## The bulk modulus, longitudinal speed of sound and shear modulus of crystals that contain sulfur

The table covers 7 crystals that contain sulfur. Its columns give the bulk modulus, longitudinal speed of sound and shear modulus. Every value comes from a calculation with Stillinger-Weber in LAMMPS.

```json
[
  {"crystal": "Hg7Te5SeS (Cm)", "bulk modulus (GPa)": 46.34, "longitudinal speed of sound (km/s)": 2.880, "shear modulus (GPa)": 15.70},
  {"crystal": "Hg4TeSeS2 (Pm)", "bulk modulus (GPa)": 55.90, "longitudinal speed of sound (km/s)": 3.184, "shear modulus (GPa)": 19.08},
  {"crystal": "Zn2Hg2Te3S (Pmm2)", "bulk modulus (GPa)": 56.54, "longitudinal speed of sound (km/s)": 3.441, "shear modulus (GPa)": 18.94},
  {"crystal": "Cd2Hg2Se3S (Pm)", "bulk modulus (GPa)": 54.94, "longitudinal speed of sound (km/s)": 3.631, "shear modulus (GPa)": 26.44},
  {"crystal": "CdHgSeS (Pmm2)", "bulk modulus (GPa)": 58.22, "longitudinal speed of sound (km/s)": 3.789, "shear modulus (GPa)": 28.09},
  {"crystal": "ZnCd3Te2S2 (Cmm2)", "bulk modulus (GPa)": 56.96, "longitudinal speed of sound (km/s)": 4.173, "shear modulus (GPa)": 27.82},
  {"crystal": "Zn3CdTeSeS2 (Cm)", "bulk modulus (GPa)": 75.63, "longitudinal speed of sound (km/s)": 4.906, "shear modulus (GPa)": 33.92}
]
```

Where the shear modulus is higher, the bulk modulus is mostly higher too. Check Cd2Hg2Se3S and Zn2Hg2Te3S for yourself. Cd2Hg2Se3S has the higher shear modulus (26.44 GPa, against 18.94 GPa for Zn2Hg2Te3S), yet its bulk modulus (54.94 GPa) is lower than that of Zn2Hg2Te3S (56.54 GPa). Zn3CdTeSeS2 has the highest bulk modulus in the table, at 75.63 GPa. Hg7Te5SeS has the lowest, at 46.34 GPa.

Some of these crystals exist only on paper. Calculations of this kind do not show which can be made.